Point defects in crystals that contain lead: calculated distance to the site's neighbours, density of states near the Fermi level and change in volume per atom

I calculated the distance to the site's neighbours, density of states near the Fermi level and change in volume per atom of 7 point defects in crystals that contain lead with LDA, using VASP 6.6.1, and collect the results in the table below.

```
crystal    crystal structure                      defect  mean distance to neighbours (Å)  DOS within 0.4 eV of the Fermi level (states/eV per atom)  change in volume (%)
TlPb                    R-3m                      25% Ga                           3.3815                                                      0.438                 -3.14
Ge6SnPb                 P3m1  Bi-doped, cell of 32 atoms                           2.7898                                                      0.192                  2.50
TaPbS2              P6_3/mmc  Sb-doped, cell of 32 atoms                           2.8152                                                      0.283                 -0.37
Si3Sn2Pb3               P3m1                     16.7% P                           2.5985                                                      0.231                  0.66
TiVPb2O6              P4/mmm                    16.7% As                           2.6337                                                      0.219                 22.12
ZrTiPb2                 Pmma                       25% W                           3.1367                                                      0.703                 -0.59
GePb3C2                 P3m1                       25% B                           2.3366                                                      0.242                  0.35
```

Crystals with a larger change in volume per atom tend to have a smaller distance to the site's neighbours, although the trend is not strict. I find a departure from this tendency in Bi-doped Ge6SnPb and GePb3C2 with 25% B. The change in volume per atom is 2.50 % for Bi-doped Ge6SnPb and 0.35 % for GePb3C2 with 25% B, so it is larger for Bi-doped Ge6SnPb, yet the distance to the site's neighbours of Bi-doped Ge6SnPb, 2.7898 Å, is larger than the 2.3366 Å of GePb3C2 with 25% B. At 3.3815 Å, the distance to the site's neighbours of TlPb with 25% Ga is the largest in the table. The smallest distance to the site's neighbours, 2.3366 Å, belongs to GePb3C2 with 25% B.